For this exercise we take 7 crystals of space group R32 and tabulate their band gap, effective hole mass and lattice parameter a, values that were calculated with TPSS using VASP 6.6.1.

| crystal | band gap (eV) | hole mass (mₑ) | a (Å) |
|---|---|---|---|
| Sc2ZrPbO6 | 2.4 | 3.0 | 5.6821 |
| ZrIn2PbO6 | 1.9 | 2.0 | 5.8249 |
| ScInO3 | 2.9 | 1.4 | 5.4556 |
| ZrAl2PbO6 | 2.1 | 1.2 | 5.3068 |
| Mg6AsP2Br3 | 0.9 | 0.6 | 8.0575 |
| Mg6As2PBr3 | 0.8 | 0.5 | 8.1092 |
| Sc5AlN6 | 0.7 | 0.4 | 6.3291 |

If we order the crystals by lattice parameter a, the band gap mostly decreases along the list, so a larger lattice parameter a tends to come with a smaller band gap. A case that runs against it is Sc2ZrPbO6, whose lattice parameter a of 5.6821 Å exceeds the 5.3068 Å of ZrAl2PbO6, while its band gap of 2.4 eV is larger than the value for ZrAl2PbO6, 2.1 eV. The lattice parameter a is largest for Mg6As2PBr3, at 8.1092 Å, and smallest for ZrAl2PbO6, at 5.3068 Å. Averaging the lattice parameter a over the 4 crystals that contain oxygen gives 5.5674 Å, compared with 7.4986 Å for the rest.